### Data on volume per atom and effective electron mass for crystals that contain selenium

Using the unnamed code with PBE, we calculated the volume per atom and effective electron mass of 8 crystals that contain selenium, and the results are collected in the table. Values of mean atomic mass follow from the formula alone. With PBE, volumes tend to come out slightly too large and densities slightly too low.

```
crystal,structure,volume per atom (Å³),mean atomic mass (u),electron mass (mₑ)
CdSeO4,Cmcm,15.180,43,0.4
AlCuSe2,I-42d,22.233,62,0.1
NaLiSb2Se4,P2_1/m,25.873,74,0.1
Ba4Cu2Se3O3,Cm,24.346,80,0.6
Zn3PbTe2SeS,Cm,28.242,96,0.3
LuAgSeS,I4_1md,22.738,98,0.2
GeSnTeSe,R3m,28.381,99,0.3
Ge2Pb2TeSe3,Cm,29.627,116,0.3
```

Here, mean atomic mass and effective electron mass show no consistent connection.